**Crystals of the ReO3 type: calculated lattice parameter a and density**

Here we gather the calculated lattice parameter a and density of 15 crystals of the ReO3 type. Every value was obtained with PBE using VASP 6.6.1.

```json
[
  {"crystal": "La3Hf", "a (Å)": 5.908, "density (g/cm³)": 4.8},
  {"crystal": "SnTe3", "a (Å)": 5.811, "density (g/cm³)": 4.2},
  {"crystal": "In3As", "a (Å)": 5.723, "density (g/cm³)": 3.7},
  {"crystal": "Sm3Ta", "a (Å)": 5.669, "density (g/cm³)": 5.8},
  {"crystal": "Li3Dy", "a (Å)": 5.641, "density (g/cm³)": 1.7},
  {"crystal": "Al3Cl", "a (Å)": 5.432, "density (g/cm³)": 1.2},
  {"crystal": "ZrBr3", "a (Å)": 5.340, "density (g/cm³)": 3.6},
  {"crystal": "SnCl3", "a (Å)": 5.212, "density (g/cm³)": 2.6},
  {"crystal": "LiSb3", "a (Å)": 5.009, "density (g/cm³)": 4.9},
  {"crystal": "TiSe3", "a (Å)": 4.976, "density (g/cm³)": 3.9},
  {"crystal": "NiBr3", "a (Å)": 4.921, "density (g/cm³)": 4.2},
  {"crystal": "MoS3", "a (Å)": 4.705, "density (g/cm³)": 3.1},
  {"crystal": "Mo3Si", "a (Å)": 4.547, "density (g/cm³)": 5.6},
  {"crystal": "SnF3", "a (Å)": 4.298, "density (g/cm³)": 3.7},
  {"crystal": "ScF3", "a (Å)": 4.070, "density (g/cm³)": 2.5}
]
```

Knowing the lattice parameter a of a crystal in this table tells us little about its density, since the two are not related in any evident way. In3As and Sm3Ta have nearly the same lattice parameter a, 5.723 Å and 5.669 Å, yet their density differs clearly, at 3.7 g/cm³ and 5.8 g/cm³ respectively. The two ends of the table in lattice parameter a are La3Hf, with 5.908 Å, and ScF3, with 4.070 Å, the former having the largest lattice parameter a and the latter the smallest lattice parameter a.